Data brief: substitution energy, gap between filled and empty levels and maximum atomic spin moment of point defects in crystals that contain nitrogen

The table lists the substitution energy, gap between filled and empty levels and maximum atomic spin moment of 13 point defects in crystals that contain nitrogen, calculated with PBE in GPAW 26.7.0.

| crystal | crystal structure | defect | substitution energy (eV) | gap between filled and empty levels (eV) | max. spin moment of an atom (μB) |
|---|---|---|---|---|---|
| BN | wurtzite | Ti-doped, cell of 48 atoms | 5.5 | 0.000 | 0.684 |
| NaNO3 | R-3c | Hg-doped, cell of 40 atoms | 4.2 | 0.232 | 0.343 |
| Sn3N4 | P6_3/m | C-doped, cell of 28 atoms | 2.4 | 0.020 | 0.249 |
| GeSn2N4 | Pm | C-doped, cell of 28 atoms | 2.7 | 0.293 | 0.247 |
| BaSiN2 | Cmce | C-doped, cell of 32 atoms | 3.4 | 0.323 | 0.191 |
| V3Sb3N8 | R3 | Ge-doped, cell of 28 atoms | 1.7 | 0.000 | 0.181 |
| YAlInN3 | P3m1 | C-doped, cell of 24 atoms | 3.4 | 0.000 | 0.158 |
| Al4P3N | P-43m | Ge-doped, cell of 32 atoms | 2.2 | 0.000 | 0.125 |
| InAlN2 | Pmc2_1 | Cd-doped, +0.8% biaxial strain in the (001) plane, cell of 32 atoms | 2.2 | 0.000 | 0.095 |
| Si3GeSn2N8 | C2 | Al-doped, cell of 28 atoms | 0.9 | 0.000 | 0.080 |
| Si3Ge3N8 | Imm2 | Al-doped, cell of 28 atoms | 0.9 | 0.000 | 0.036 |
| Si3N4 | I-43d | Al-doped, cell of 28 atoms | 0.9 | 0.000 | 0.034 |
| Si5GeN8 | I-4 | Al-doped, cell of 28 atoms | 0.9 | 0.000 | 0.034 |

The maximum atomic spin moment and the substitution energy broadly move together: crystals with a larger maximum atomic spin moment generally have a higher substitution energy. C-doped Sn3N4 and C-doped YAlInN3 run against this: C-doped Sn3N4 has the larger maximum atomic spin moment (0.249 μB against 0.158 μB), yet its substitution energy is lower, 2.4 eV against 3.4 eV. Averaged over the 5 crystals that contain silicon, the maximum atomic spin moment is 0.075 μB. The remaining crystals average 0.260 μB. Defect energies are for neutral defects, with atoms exchanged with the pure elements.